The elastic constant C12 and maximum zone-centre phonon frequency without LO shift of crystals that contain phosphorus from calculation

The table lists the elastic constant C12 and maximum zone-centre phonon frequency without LO shift of 9 crystals that contain phosphorus, calculated with PET-OMat-S in UPET 0.3.1.

```
crystal    structure  C12 (GPa)  max. phonon at Γ, no LO shift (cm⁻¹)
Al2InSbP2      I-4m2      23.69                                378.86
SrCdP          P-6m2      58.74                                235.48
InP         wurtzite      41.41                                311.99
Cu2GeAsP        P4mm      46.66                                219.07
AlGa5SbP5       P3m1      44.37                                426.46
Li2CrCoP2      P-4m2      25.05                                388.72
Cs2Rb2PCl       R-3m       7.59                                176.11
Fe2PCl         P-4m2      −1.43                                299.05
Rb2K2PCl        R-3m       6.50                                213.22
```

Among these crystals, the elastic constant C12 was highest for SrCdP, with 58.74 GPa, and lowest for Fe2PCl, with −1.43 GPa. Within this set of crystals, the maximum zone-centre phonon frequency without LO shift showed no clear dependence on the elastic constant C12. A mean elastic constant C12 of 4.22 GPa was found for the 3 crystals that contain chlorine, and one of 39.99 GPa for the rest.